**Results for crystals of two elements: band gaps**

The following 11 crystals of two elements are shown with band gaps. The calculations used HSE03 and were run in VASP. All calculations start from structures relaxed with PBEsol. The mean atomic mass is fixed by the formula. It is not an output of the calculations.

| crystal | mean atomic mass (u) | band gap (eV) |
|---|---|---|
| SiGe7 (P3m1) | 67.06 | 0.6 |
| In2O (Pn-3m) | 81.88 | 0.0 |
| CdP2 (Pna2_1) | 58.12 | 1.9 |
| CdSb2 (Pna2_1) | 118.64 | 1.1 |
| AuBr (rock salt) | 138.44 | 0.0 |
| SnO2 (P1) | 50.24 | 3.7 |
| CdN2 (Pna2_1) | 46.81 | 1.6 |
| ScN (P6_3/mmc) | 29.48 | 1.2 |
| SrSe (rock salt) | 83.30 | 2.8 |
| CaO (rock salt) | 28.04 | 5.0 |
| MgF2 (fluorite) | 20.77 | 8.3 |

Where the band gap is larger, the mean atomic mass is mostly lower. Compare SrSe and ScN. The band gap is larger for SrSe (2.8 eV) than for ScN (1.2 eV). The mean atomic mass is higher for SrSe (83.30 u) than for ScN (29.48 u). CdSb2 against In2O is a further exception. For CdSb2 the band gap is 1.1 eV, for In2O it is 0.0 eV, so CdSb2 has the larger band gap. The mean atomic mass of CdSb2 is 118.64 u, which is higher than 81.88 u.